Computed formation energy, Debye temperature and mean nearest-neighbour distance for crystals of three elements

The table lists the formation energy, Debye temperature and mean nearest-neighbour distance of 7 crystals of three elements, calculated with PET-MAD-S 1.6 in UPET 0.3.1.

| crystal | structure | formation energy (eV/atom) | elastic Debye temperature (K) | mean nearest-neighbour distance (Å) |
|---|---|---|---|---|
| TaSiC2 | P6_3mc | -0.0415 | 536.17 | 1.9518 |
| KNa3Au8 | P3m1 | -0.3394 | 182.74 | 2.9354 |
| ScInN2 | I-42d | -0.9849 | 415.37 | 2.1242 |
| LaZr3Si4 | Pm | -0.8284 | 432.96 | 2.6331 |
| YAgSi | P-62m | -0.6503 | 352.29 | 2.7867 |
| Ag3SbTe4 | C2/m | -0.0660 | 143.52 | 2.8681 |
| W3Si5Ge | Cm | -0.2243 | 551.84 | 2.5922 |

A higher Debye temperature mostly goes with a smaller mean nearest-neighbour distance in this table. An exception appears when KNa3Au8 is compared with Ag3SbTe4. With a Debye temperature of 182.74 K against 143.52 K, KNa3Au8 has the higher Debye temperature, while its mean nearest-neighbour distance (2.9354 Å) is larger than that of Ag3SbTe4 (2.8681 Å). Averaged over the 4 crystals that contain silicon, the Debye temperature is 468.31 K. The remaining crystals average 247.21 K.